## Work function and density of states near the Fermi level across films with (001) faces

For 7 films with (001) faces, the work function and density of states near the Fermi level were calculated with PBEsol, using VASP. The results are collected in the table that follows. Before these calculations, the structures were relaxed with a different method, LDA.

```
crystal,crystal structure,film,work function (eV),DOS within 0.2 eV of the Fermi level (states/eV per atom)
HfGe2(001),–,"9 Å, Hf at the surface",4.281,0.4
Ni3Sn2Sb2(001),C2/m,15.1 Å,4.222,0.4
Lu2Hf3Ge10(001),–,"9 Å, Lu at the surface",3.884,0.5
VSi2(001),Fddd,8.3 Å,4.257,0.8
RhSn(001),P2_13,10.2 Å,4.449,0.5
RhRu2(001),C2/c,4.2 Å,5.202,1.4
Be3Cu(001),C2/m,19.3 Å,4.497,0.2
```

The density of states near the Fermi level does not appear to follow the work function in any recognisable way here. The spread in work function is bounded by Lu2Hf3Ge10(001), at 3.884 eV, and RhRu2(001), at 5.202 eV.